## Crystals that contain oxygen: maximum zone-centre phonon frequency without LO shift and formation energy

The table below lists 9 crystals that contain oxygen with their maximum zone-centre phonon frequency without LO shift and formation energy, all calculated with MACE-MPA-0 in MACE 0.3.16.

| crystal | max. phonon at Γ, no LO shift (cm⁻¹) | formation energy (eV/atom) |
|---|---|---|
| La2GaRuO6 (P4/mmm) | 681.8 | -2.4448 |
| Ba2CaSn3O9 (Cmmm) | 719.9 | -2.2944 |
| Y2TaNbO8 (C2) | 774.5 | -3.3491 |
| Sn6O (P-31c) | 111.9 | -0.1579 |
| Ca2TaBiO6 (I4/m) | 777.6 | -2.6018 |
| Ca3ZrTi2O9 (P4/mmm) | 839.4 | -3.2006 |
| TlCu7O4 (C2/m) | 644.0 | -0.5061 |
| CsTiSeO (Pmm2) | 346.8 | -1.6149 |
| Y2SnPbO6 (R-3) | 595.4 | -2.5279 |

The formation energy and the maximum zone-centre phonon frequency without LO shift tend to move in opposite directions in this table. An exception to this is Ba2CaSn3O9 compared with Y2SnPbO6. Its formation energy is higher (-2.2944 eV/atom against -2.5279 eV/atom), and still its maximum zone-centre phonon frequency without LO shift (719.9 cm⁻¹) is higher than that of Y2SnPbO6 (595.4 cm⁻¹).

Sn6O sits at the low end with a maximum zone-centre phonon frequency without LO shift of 111.9 cm⁻¹, and Ca3ZrTi2O9 at the high end with 839.4 cm⁻¹. Split the table into the 3 crystals that contain calcium and the others: the mean maximum zone-centre phonon frequency without LO shift is 779.0 cm⁻¹ for the first group and 525.7 cm⁻¹ for the second.